We calculated the substitution energy, change in volume per atom and distance to the site's neighbours of 7 point defects in crystals that contain tellurium with PET-OMat-S+D3(BJ), using UPET, and the results are collected in the following table.

| crystal | crystal structure | defect | substitution energy (eV) | change in volume (%) | mean distance to neighbours (Å) |
|---|---|---|---|---|---|
| In4TeSe2S | P3m1 | N-doped, cell of 32 atoms | 2.7 | −2.83 | 2.17 |
| BiSb3Te5Se | R3m | P-doped, cell of 40 atoms | 0.9 | −2.03 | 2.72 |
| MgTe | R3m | As-doped, cell of 42 atoms | 1.2 | −0.83 | 2.52 |
| Mo2TeSe3 | P3m1 | V-doped, cell of 24 atoms | −0.1 | −0.39 | 2.57 |
| Bi2Sb2Te3Se3 | R3m | Br-doped, cell of 40 atoms | −0.4 | 0.09 | 3.00 |
| W4Te3S5 | P3m1 | Nb-doped, cell of 36 atoms | −1.2 | 0.12 | 2.48 |
| Mo4TeSe4S3 | Cm | Br-doped, cell of 24 atoms | 0.5 | 0.38 | 2.57 |

The highest substitution energy in the table is that of N-doped In4TeSe2S, at 2.7 eV, whereas Nb-doped W4Te3S5, at −1.2 eV, has the lowest. Crystals with a higher substitution energy tend to have a smaller change in volume per atom. Not all crystals follow this pattern. The substitution energy is higher for Br-doped Mo4TeSe4S3 (0.5 eV) than for Br-doped Bi2Sb2Te3Se3 (−0.4 eV), whereas the change in volume per atom of Br-doped Mo4TeSe4S3 (0.38 %) is larger than that of Br-doped Bi2Sb2Te3Se3 (0.09 %).

The energies of the neutral defects studied here correspond to the exchange of atoms with the pure elements.